Comparison of band gaps across crystals that contain oxygen

For 8 crystals that contain oxygen, the band gaps were calculated with PBEsol, using SIESTA 5.4.2, and the results are collected in the following table. The crystal structures had been relaxed with r2SCAN before these calculations were made. No calculation is needed for the mean atomic mass, which is determined by the formula of each crystal.

\begin{tabular}{lrrr}
\hline
crystal & structure & mean atomic mass (u) & band gap (eV) \\
\hline
Ti3SbO2 & P-3m1 & 49.56 & 0.00 \\
LaMnO3 & Pnma & 48.37 & 0.00 \\
BaSrCuO3 & Pmmm & 56.08 & 0.00 \\
Ca3SnO & Pm-3m & 50.99 & 0.00 \\
BaO2 & I4/mmm & 56.44 & 2.14 \\
SiGe3O8 & Pmmm & 31.16 & 2.18 \\
SnSiO4 & R-3m & 35.13 & 2.66 \\
SiGeO4 & P321 & 27.45 & 3.88 \\
\hline
\end{tabular}

Although the band gap is almost equal for BaO2 (2.14 eV) and SiGe3O8 (2.18 eV), a clear difference in mean atomic mass is found, 56.44 u compared with 31.16 u. On the whole, a larger band gap is accompanied by a lower mean atomic mass, though some exceptions occur. The trend does not hold for BaO2 and Ti3SbO2: although BaO2 has the larger band gap of the two (2.14 eV against 0.00 eV), its mean atomic mass of 56.44 u is higher than the 49.56 u of Ti3SbO2. The 3 crystals that contain silicon have a mean band gap of 2.91 eV, whereas the mean for the others is 0.43 eV.

The band gaps from PBEsol are, as a rule, smaller than measured band gaps.